Table of net spin moments per atom, crystals of space group P-3m1

For 10 crystals of space group P-3m1, net spin moments per atom were calculated with PBEsol, using VASP. The results are tabulated below. Mean atomic mass is not a calculated result. It follows from the formula.

| crystal | mean atomic mass (u) | net moment per atom (μB) |
|---|---|---|
| Pr2TeO2 | 88 | 0.80 |
| Fe8Ni3Cu | 57 | 1.82 |
| In2Fe9GeC3 | 56 | 0.56 |
| Fe3Ni6Si2Ge | 54 | 0.76 |
| Ba2MnCoO6 | 48 | 0.20 |
| AlCo2 | 48 | 0.66 |
| MgMnMo2N4 | 41 | 0.24 |
| Sr2VGeO6 | 39 | 0.10 |
| VCo2N3 | 35 | 0.13 |
| Na2MnN2 | 26 | 0.48 |

At the top of the net spin moment per atom range is Fe8Ni3Cu with 1.82 μB. At the bottom is Sr2VGeO6 with 0.10 μB. The table shows a tendency for mean atomic mass to follow net spin moment per atom. Crystals with a larger net spin moment per atom mostly have a higher mean atomic mass. Compare Na2MnN2 and Ba2MnCoO6: net spin moment per atom is 0.48 μB and 0.20 μB, mean atomic mass is 26 u and 48 u. So Na2MnN2 has the larger net spin moment per atom but the lower mean atomic mass. For the 3 crystals that contain iron, the mean net spin moment per atom comes to 1.05 μB. The other crystals give 0.37 μB.